# Crystals that contain calcium: bulk modulus and volume per atom

In this example, 18 crystals that contain calcium are compared. Their bulk modulus and volume per atom were calculated with PBE, using VASP.

| crystal | structure | bulk modulus (GPa) | volume per atom (Å³) |
|---|---|---|---|
| Sr5Ca3 | I4/mmm | 13.4 | 49.9 |
| K5Ca2P3 | I4/mmm | 22.3 | 31.9 |
| CaY | CsCl type | 27.8 | 35.8 |
| Ca6BiPCl6 | P4/mmm | 34.4 | 29.0 |
| CaLi2Ag3 | P-3m1 | 37.6 | 20.2 |
| Ca3MgSi2 | Pn-3m | 38.7 | 28.7 |
| Ca6AsPCl6 | P4/mmm | 39.0 | 27.1 |
| Ca4BiSbO | I4mm | 43.0 | 26.6 |
| Ca2HN | P-3m1 | 47.6 | 16.5 |
| Ca2ZnCdSe4 | P4/mmm | 52.6 | 24.4 |
| Ca3GeN | Pm-3m | 55.6 | 22.4 |
| CaSn3S4 | Pm-3m | 56.1 | 24.5 |
| CaMgC4 | Cm | 56.6 | 14.3 |
| Ba2CaWO6 | I4/m | 111.2 | 15.2 |
| Ca2GeO4 | Pbam | 125.9 | 12.2 |
| CaTiO3 | cubic perovskite | 175.3 | 11.7 |
| CaZrAl2O6 | P4/mmm | 196.7 | 10.0 |
| CaSiO3 | cubic perovskite | 215.0 | 9.4 |

- For CaSiO3, the bulk modulus is highest in the table, at 215.0 GPa. For Sr5Ca3, it is lowest, at 13.4 GPa.
- A larger volume per atom mostly goes with a lower bulk modulus in this table, but not in every case.
- The trend does not hold everywhere. Compared with CaLi2Ag3, Ca4BiSbO has a larger volume per atom (26.6 Å³ against 20.2 Å³), but its bulk modulus is higher (43.0 GPa against 37.6 GPa).
- A second case of this kind is given by CaSn3S4 and Ca2HN. The volume per atom is 24.5 Å³ for CaSn3S4 and 16.5 Å³ for Ca2HN, so it is larger for CaSn3S4. The bulk modulus, however, is 56.1 GPa for CaSn3S4 and 47.6 GPa for Ca2HN, which means that it is higher for CaSn3S4.
- If only the 6 crystals that contain oxygen are considered, a mean bulk modulus of 144.5 GPa is obtained, compared with 40.1 GPa for the remaining crystals.